## Calculated values for crystals that contain gallium, heat capacity at 300 K, Young's modulus and density

This memo covers 10 crystals that contain gallium. Their heat capacity at 300 K, Young's modulus and density come from PET-OMAD-S calculations run in UPET and are given in the table that follows.

| crystal | structure | isobaric heat capacity at 300 K (J/(K·mol of atoms)) | Young's modulus (GPa) | density (g/cm³) |
|---|---|---|---|---|
| Ga2Ru | Fddd | 23.90 | 215.1 | 9.61 |
| GaInO2 | R-3m | 20.76 | 193.4 | 7.05 |
| GaInN2 | Cm | 18.96 | 183.7 | 6.61 |
| GaInN2 | R3m | 19.00 | 176.6 | 6.57 |
| Ga2HgTe4 | I-4 | 24.30 | 43.1 | 6.46 |
| GaAgSe2 | I-42d | 23.96 | 42.4 | 5.73 |
| Ga3AsP2 | P3m1 | 22.50 | 106.5 | 4.57 |
| CaGaGeH | P3m1 | 20.27 | 83.1 | 4.50 |
| Ga2InP3 | I-4m2 | 22.30 | 93.9 | 4.41 |
| AlGa2InP4 | P-42m | 21.92 | 98.5 | 3.92 |

The Young's modulus spans a range from 42.4 GPa for GaAgSe2 up to 215.1 GPa for Ga2Ru. The table shows a positive tendency between density and Young's modulus. A higher density mostly comes with a higher Young's modulus. GaAgSe2 and AlGa2InP4 go against this tendency. The density of GaAgSe2 (5.73 g/cm³) is higher than that of AlGa2InP4 (3.92 g/cm³), yet its Young's modulus (42.4 GPa) is lower than the Young's modulus of AlGa2InP4 (98.5 GPa). A second exception is Ga2HgTe4, which has a higher density than Ga3AsP2 (6.46 g/cm³ against 4.57 g/cm³), yet its Young's modulus is lower than that of Ga3AsP2 (43.1 GPa against 106.5 GPa). With almost equal density, 6.57 g/cm³ for GaInN2 (R3m) and 6.46 g/cm³ for Ga2HgTe4, the two crystals still differ clearly in Young's modulus, at 176.6 GPa and 43.1 GPa.